# Computed volume per atom and density of crystals that contain magnesium

For 7 crystals that contain magnesium, the table gives the volume per atom and density. These values come from calculations with PBE, carried out in VASP 6.6.1. The mean atomic mass comes straight from the formula and is not an outcome of the calculations.

| crystal | structure | volume per atom (Å³) | density (g/cm³) | mean atomic mass (u) |
|---|---|---|---|---|
| MgRe | P4/mmm | 18.43 | 9.5 | 105.3 |
| MgGe2 | cubic Laves | 20.54 | 4.6 | 56.5 |
| MgCd2S3 | P-6m2 | 23.25 | 4.1 | 57.6 |
| MgSi2C2 | I4/mmm | 15.62 | 2.2 | 20.9 |
| Mg3O | Cu3Au type | 17.45 | 2.1 | 22.2 |
| Mg2O | cubic Laves | 17.54 | 2.0 | 21.5 |
| Li2MgH | P3m1 | 16.07 | 1.0 | 9.8 |

As a rule, though not a strict one, the crystals with a higher density are also those with a higher mean atomic mass. One exception is MgGe2 compared with MgCd2S3. Although the density of MgGe2 is higher, at 4.6 g/cm³ against 4.1 g/cm³, its mean atomic mass of 56.5 u is lower than the 57.6 u of MgCd2S3. Density is the mean atomic mass over the volume per atom. The atoms of MgCd2S3 are heavier than those of MgGe2, but the volume per atom is larger by more, 23.25 Å³ against 20.54 Å³, and so MgCd2S3 ends up less dense. The highest density in the table belongs to MgRe, at 9.5 g/cm³, and the lowest to Li2MgH, at 1.0 g/cm³.